This table collects calculated density, mean nearest-neighbour distance and formation energy for 10 crystals that contain indium. The calculations used SG4 and were carried out in VASP. Mean atomic masses are taken from the chemical formulas, not from the calculations.

```json
[
  {"crystal": "AlInS2", "structure": "C2/c", "mean atomic mass (u)": 51.5, "density (g/cm³)": 3.76, "mean nearest-neighbour distance (Å)": 2.4320, "formation energy (eV/atom)": -0.7198},
  {"crystal": "Al2In3AsP2N2", "structure": "Pm", "mean atomic mass (u)": 56.3, "density (g/cm³)": 4.87, "mean nearest-neighbour distance (Å)": 2.1837, "formation energy (eV/atom)": -0.1390},
  {"crystal": "In3AgP2Se2", "structure": "P-4m2", "mean atomic mass (u)": 84.0, "density (g/cm³)": 5.31, "mean nearest-neighbour distance (Å)": 2.5640, "formation energy (eV/atom)": -0.2434},
  {"crystal": "Ga3In2As5", "structure": "Imm2", "mean atomic mass (u)": 81.3, "density (g/cm³)": 5.47, "mean nearest-neighbour distance (Å)": 2.4800, "formation energy (eV/atom)": -0.2068},
  {"crystal": "AlInTe2", "structure": "I4/mcm", "mean atomic mass (u)": 99.3, "density (g/cm³)": 5.87, "mean nearest-neighbour distance (Å)": 2.8182, "formation energy (eV/atom)": -0.3130},
  {"crystal": "In2SeS", "structure": "P4/nmm", "mean atomic mass (u)": 85.2, "density (g/cm³)": 6.16, "mean nearest-neighbour distance (Å)": 2.7679, "formation energy (eV/atom)": -0.4034},
  {"crystal": "InSe", "structure": "rock salt", "mean atomic mass (u)": 96.9, "density (g/cm³)": 6.63, "mean nearest-neighbour distance (Å)": 2.8950, "formation energy (eV/atom)": -0.4245},
  {"crystal": "ScIn3C3", "structure": "P6_3/mmc", "mean atomic mass (u)": 60.8, "density (g/cm³)": 6.68, "mean nearest-neighbour distance (Å)": 2.2644, "formation energy (eV/atom)": 0.5530},
  {"crystal": "LuIn3C3", "structure": "P6_3/mmc", "mean atomic mass (u)": 79.4, "density (g/cm³)": 8.43, "mean nearest-neighbour distance (Å)": 2.2886, "formation energy (eV/atom)": 0.5165},
  {"crystal": "AlInIr6", "structure": "P4/mmm", "mean atomic mass (u)": 161.9, "density (g/cm³)": 18.42, "mean nearest-neighbour distance (Å)": 2.6990, "formation energy (eV/atom)": -0.0825}
]
```

The mean nearest-neighbour distance ranges from 2.1837 Å for Al2In3AsP2N2 to 2.8950 Å for InSe. As a rule, the mean atomic mass rises as the mean nearest-neighbour distance rises, although individual crystals deviate. AlInS2 is an exception to this: its mean nearest-neighbour distance is larger than that of ScIn3C3 (2.4320 Å against 2.2644 Å), yet its mean atomic mass is lower (51.5 u against 60.8 u). A further case concerns InSe and AlInIr6. Here InSe has the larger mean nearest-neighbour distance, 2.8950 Å against 2.6990 Å for AlInIr6, and its mean atomic mass (96.9 u) is still lower than that of AlInIr6 (161.9 u).